### Mean nearest-neighbour distance and density of crystals of space group I4mm: calculated values

Listed below are 12 crystals of space group I4mm together with their mean nearest-neighbour distance and density. These quantities were computed with SevenNet-l3i5, and the calculations were run in SevenNet 0.13.0. Of the quantities listed, the mean atomic mass alone is taken from the formula and not from the calculations. Computations of this nature leave open whether every one of these crystals can be produced, and a number of them remain theoretical.

| crystal | mean nearest-neighbour distance (Å) | mean atomic mass (u) | density (g/cm³) |
|---|---|---|---|
| MgSnPb3S5 | 2.70 | 92.5 | 6.073 |
| SrSc2HfGe2 | 2.93 | 83.5 | 5.878 |
| Mg2ZnSnO4 | 2.09 | 37.1 | 5.058 |
| Al3FeCo2Ni2 | 2.46 | 46.5 | 6.491 |
| BaTi2PbO6 | 2.02 | 53.6 | 6.182 |
| Ca4SbPO | 2.60 | 47.0 | 3.220 |
| FeCoNi | 2.41 | 57.8 | 8.797 |
| Sr3TiRuO7 | 2.13 | 43.6 | 5.423 |
| YSc2In2N5 | 2.28 | 47.8 | 6.175 |
| Sc3AlInN5 | 2.14 | 34.7 | 5.081 |
| NiWGe | 2.65 | 105.1 | 11.880 |
| BaSrTi2O6 | 2.08 | 41.7 | 5.357 |

A higher mean atomic mass is, for the most part, accompanied by a larger mean nearest-neighbour distance. BaTi2PbO6 and Sc3AlInN5 do not follow the tendency. The mean atomic mass is 53.6 u for BaTi2PbO6 and 34.7 u for Sc3AlInN5, so higher for BaTi2PbO6, while the mean nearest-neighbour distance of BaTi2PbO6 (2.02 Å) is smaller than that of Sc3AlInN5 (2.14 Å). Another exception concerns FeCoNi, whose mean atomic mass of 57.8 u is higher than the 47.0 u of Ca4SbPO, while its mean nearest-neighbour distance of 2.41 Å is nonetheless smaller than the 2.60 Å of Ca4SbPO. The largest mean nearest-neighbour distance in the table belongs to SrSc2HfGe2, with 2.93 Å. The smallest mean nearest-neighbour distance is that of BaTi2PbO6, with 2.02 Å.